Crystals of space group Fmmm, calculated bulk modulus, Young's modulus and density

This table holds calculated bulk modulus, Young's modulus and density of 18 crystals of space group Fmmm. Method: PET-OMat-S, program: UPET.

| crystal | bulk modulus (GPa) | Young's modulus (GPa) | density (g/cm³) |
|---|---|---|---|
| K2PtF4 | 39 | 22 | 4.407 |
| Rb2Bi3 | 18 | 17 | 6.048 |
| Rb2Pt3Se4 | 19 | 15 | 6.744 |
| MnFe3Co2Ni2 | 167 | 160 | 8.169 |
| Pd3PtS4 | 99 | 66 | 6.930 |
| Fe4Ni | 151 | 156 | 8.206 |
| Mn4Al8Co2CuAu | 140 | 176 | 6.412 |
| W6Mo | 287 | 358 | 17.648 |
| TiTa2Al9 | 123 | 204 | 5.664 |
| PdPt3S4 | 106 | 83 | 8.912 |
| Fe2Ru | 169 | 187 | 9.237 |
| Ti3TaMn4 | 181 | 176 | 8.338 |
| Co7Rh | 163 | 222 | 9.397 |
| Ti6TaNbSi8 | 139 | 140 | 5.418 |
| W2MoSi6 | 211 | 379 | 8.548 |
| YScIn2N4 | 160 | 229 | 6.630 |
| CrFe2 | 153 | 236 | 7.957 |
| CoRuB | 258 | 203 | 9.339 |

A higher bulk modulus is mostly found in crystals whose density is higher. PdPt3S4 does not fit this trend. Its density is higher than that of YScIn2N4 (8.912 g/cm³ against 6.630 g/cm³), yet its bulk modulus is lower (106 GPa against 160 GPa). A further exception: Rb2Pt3Se4 has a higher density than Ti6TaNbSi8, 6.744 g/cm³ against 5.418 g/cm³, but its bulk modulus is lower, 19 GPa against 139 GPa. W6Mo has the highest density in the table, 17.648 g/cm³, and K2PtF4 the lowest, 4.407 g/cm³.